**Overview of band gaps in crystals that contain tin**

This page collects the band gaps of 10 crystals that contain tin, as calculated with G0W0@PBE in VASP. The crystal structures were relaxed beforehand with PBEsol. No calculation is needed for the mean atomic mass, which is fixed by the chemical formula.

\begin{tabular}{lrr}
\hline
crystal & band gap (eV) & mean atomic mass (u) \\
\hline
Hf2NiPtSn2 (R3m) & 0.946 & 141.36 \\
Zr2AuIrSn2 (R3m) & 1.402 & 134.84 \\
ZrSnPb2Se6 (Cm) & 1.373 & 109.82 \\
TiNiSn (half-Heusler) & 0.707 & 75.09 \\
Si3GeSn2 (I-4m2) & 0.770 & 65.72 \\
HfSnO4 (Pmmn) & 3.246 & 60.20 \\
RbKSn2O3 (R-3m) & 1.629 & 58.57 \\
TiGeSn2O8 (P-1) & 3.635 & 40.49 \\
Si3SnC4 (P3m1) & 1.754 & 31.38 \\
Si2GeSnO8 (Cmm2) & 4.703 & 31.29 \\
\hline
\end{tabular}

In this set, TiNiSn has the smallest band gap, at 0.707 eV, and Si2GeSnO8 the largest band gap, at 4.703 eV. Crystals with a larger band gap mostly show a lower mean atomic mass, with some exceptions. Comparing Zr2AuIrSn2 and Si3GeSn2 shows an exception. The band gap is larger for Zr2AuIrSn2 (1.402 eV) than for Si3GeSn2 (0.770 eV). The mean atomic mass, however, is higher for Zr2AuIrSn2 (134.84 u) than for Si3GeSn2 (65.72 u).

Bear in mind that such calculations cannot tell us whether each of these crystals can be made, and some exist only on paper.